This page collects 6 crystals of space group R-3c that contain oxygen together with their band gaps, which we calculated with PBEsol+U using VASP. The crystal structures used here had been relaxed beforehand with PBEsol. The mean atomic mass is included for reference and is fixed by the formula, not by any calculation.

```json
[
  {"crystal": "Gd2O3", "band gap (eV)": 3.80, "mean atomic mass (u)": 72.50},
  {"crystal": "TaAgO3", "band gap (eV)": 1.72, "mean atomic mass (u)": 67.36},
  {"crystal": "TaCuO3", "band gap (eV)": 1.23, "mean atomic mass (u)": 58.50},
  {"crystal": "Ga2O3", "band gap (eV)": 2.70, "mean atomic mass (u)": 37.49},
  {"crystal": "V2O3", "band gap (eV)": 0.00, "mean atomic mass (u)": 29.98},
  {"crystal": "ZnCO3", "band gap (eV)": 3.93, "mean atomic mass (u)": 25.08}
]
```

Of all the crystals in the table, ZnCO3 has the largest band gap at 3.93 eV, while V2O3 has the smallest at 0.00 eV. In this table the mean atomic mass and the band gap show no clear relation to each other.